## Formation energy, volume per atom and c-axis lattice thermal conductivity at 300 K for a set of crystals of space group I-4m2

PET-OMat-S calculations in UPET gave the formation energy, volume per atom and c-axis lattice thermal conductivity at 300 K listed here for 14 crystals of space group I-4m2.

\begin{tabular}{lrrr}
\hline
crystal & formation energy (eV/atom) & volume per atom (Å³) & c-axis lattice thermal conductivity at 300 K (W/(m K)) \\
\hline
Zn2CdS3 & -0.747 & 22.05 & 10.9 \\
Cd3TeS2 & -0.558 & 29.31 & 3.2 \\
Zn2CdTe3 & -0.463 & 31.69 & 4.8 \\
AlGa2As3 & -0.381 & 23.72 & 22.6 \\
Zn2HgTe3 & -0.359 & 31.85 & 1.3 \\
GaIn2P3 & -0.275 & 24.49 & 31.2 \\
GaIn2AsP2 & -0.259 & 25.47 & 13.9 \\
Al3Sb2P & -0.251 & 26.78 & 17.2 \\
GaIn2As3 & -0.250 & 27.66 & 11.2 \\
Ga5In3Sb8 & -0.115 & 32.44 & 8.8 \\
GaIn2Sb3 & -0.110 & 34.31 & 6.6 \\
GaIn2N3 & -0.105 & 14.55 & 52.6 \\
In3BiP2 & -0.089 & 30.60 & 2.6 \\
GaIn2Bi3 & 0.043 & 38.16 & 3.5 \\
\hline
\end{tabular}

Broadly, volume per atom and c-axis lattice thermal conductivity at 300 K run opposite, so a larger volume per atom usually means a lower c-axis lattice thermal conductivity at 300 K. The trend fails for Ga5In3Sb8 against Cd3TeS2. With the larger volume per atom (32.44 Å³ against 29.31 Å³), Ga5In3Sb8 has the higher c-axis lattice thermal conductivity at 300 K (8.8 W/(m K) against 3.2 W/(m K)).